**Crystals of four elements: maximum zone-centre phonon frequency without LO shift and Debye temperature**

Below are the maximum zone-centre phonon frequency without LO shift and Debye temperature of 10 crystals of four elements. All values come from MACE-MPA-0 calculations run in MACE.

| crystal | max. phonon at Γ, no LO shift (cm⁻¹) | elastic Debye temperature (K) |
|---|---|---|
| Cs4GePb3Br12 (Im-3m) | 182 | 137.4 |
| Zn3TeSeS (Imm2) | 257 | 245.0 |
| InB4Sb4P (I-4) | 431 | 294.1 |
| V4GeSnC4 (P3m1) | 588 | 335.2 |
| TaNb3Sb2As2 (Cm) | 252 | 368.3 |
| HfTiRuN3 (P3m1) | 397 | 374.0 |
| TiAl3Co3Mo (R-3m) | 381 | 435.1 |
| MgGa4CdO8 (F-43m) | 701 | 490.9 |
| LaNbSi2O8 (I-4m2) | 986 | 495.3 |
| Lu2Si3N4O3 (P-42_1m) | 1085 | 532.3 |

Among these crystals, Lu2Si3N4O3 has the highest maximum zone-centre phonon frequency without LO shift (1085 cm⁻¹) and Cs4GePb3Br12 the lowest (182 cm⁻¹). As a rule, a higher Debye temperature goes along with a higher maximum zone-centre phonon frequency without LO shift in this table. The trend does not hold for TiAl3Co3Mo and V4GeSnC4. Although TiAl3Co3Mo has the higher Debye temperature (435.1 K against 335.2 K), its maximum zone-centre phonon frequency without LO shift is lower: 381 cm⁻¹ against 588 cm⁻¹. Another exception concerns TaNb3Sb2As2 and InB4Sb4P. With 368.3 K against 294.1 K, TaNb3Sb2As2 has the higher Debye temperature of the two, but its maximum zone-centre phonon frequency without LO shift (252 cm⁻¹) is lower than that of InB4Sb4P (431 cm⁻¹). For the rest of the table the mean maximum zone-centre phonon frequency without LO shift is 355 cm⁻¹, whereas the 3 crystals that contain oxygen average 924 cm⁻¹.

Whether each of these crystals can actually be made is not shown by such calculations. Some of them exist only on paper.